**On the defect formation energy and maximum shift of a host atom of point defects in crystals that contain phosphorus**

For 11 point defects in crystals that contain phosphorus I calculated the defect formation energy and maximum shift of a host atom with PET-OMat-S, using UPET, and the following table sets out the results.

| crystal | crystal structure | defect | defect formation energy (eV) | max. shift of a host atom (Å) |
|---|---|---|---|---|
| GaBP2 | P3m1 | B-on-Ga antisite, cell of 36 atoms | -0.319 | 0.3 |
| GaIn2P3 | I-4m2 | Ga-on-P antisite (next to 2 Ga and 2 In), −1% biaxial strain in the (001) plane, cell of 30 atoms | 2.021 | 0.2 |
| Ga2In2As3P | R3m | As vacancy (next to 4 Ga), cell of 31 atoms | 2.787 | 0.6 |
| Al2SbP | P3m1 | Sb-on-P antisite, cell of 36 atoms | 0.704 | 0.2 |
| AlInSbP | P3m1 | Al-on-In antisite, cell of 36 atoms | -0.337 | 0.2 |
| AlMo4P2C | P-3m1 | Mo vacancy (next to 3 P), cell of 31 atoms | 1.506 | 0.2 |
| ZnGeP2 | I-42d | Ge-on-Zn antisite, cell of 32 atoms | 1.638 | 0.1 |
| GaAlP2 | Cm | Al vacancy (site 3 of 3), cell of 35 atoms | 4.921 | 0.1 |
| ZnGaPS | R3m | P-on-S antisite, cell of 28 atoms | 1.467 | 0.1 |
| In4SbAsP2 | R3m | Sb-on-As antisite, cell of 32 atoms | 0.441 | 0.1 |
| RuMoP | P-62m | H interstitial, cell of 28 atoms | 0.818 | 0.1 |

In this set, the maximum shift of a host atom and the defect formation energy appear to vary independently of each other. Splitting the table into the 3 crystals that contain antimony and the rest, I find mean values of defect formation energy of 0.269 eV and 1.855 eV. The defect formation energy ranges from -0.337 eV for the Al-on-In antisite in AlInSbP up to 4.921 eV for the Al vacancy in GaAlP2. The defects are neutral, and their energies are for atoms exchanged with the pure elements.